We tabulate the density of states near the Fermi level and bulk modulus for 11 crystals of space group P4/nmm. Every entry was calculated. The method is PBEsol, and the program is the unnamed code.

```
crystal  DOS within 0.2 eV of the Fermi level (states/eV per atom)  bulk modulus (GPa)
TaNb                                                           1.3                 196
YTiSn                                                          1.1                  83
RuWN                                                           0.7                 357
ThPb2                                                          0.6                  68
LaMnPO                                                         0.6                 106
TiCuMo                                                         0.5                 188
ThBiSe                                                         0.5                  81
ThSbTe                                                         0.5                  78
ThSbSe                                                         0.4                  88
SiSnS                                                          0.3                  52
NaAlSi                                                         0.1                  42
```

The highest density of states near the Fermi level belongs to TaNb, with 1.3 states/eV per atom. The lowest belongs to NaAlSi, with 0.1 states/eV per atom. Crystals with a higher density of states near the Fermi level mostly have a higher bulk modulus as well. This is a tendency, not a strict rule. An exception: ThPb2 has a density of states near the Fermi level of 0.6 states/eV per atom, above the 0.4 states/eV per atom of ThSbSe. Its bulk modulus, 68 GPa, is lower than the 88 GPa of ThSbSe.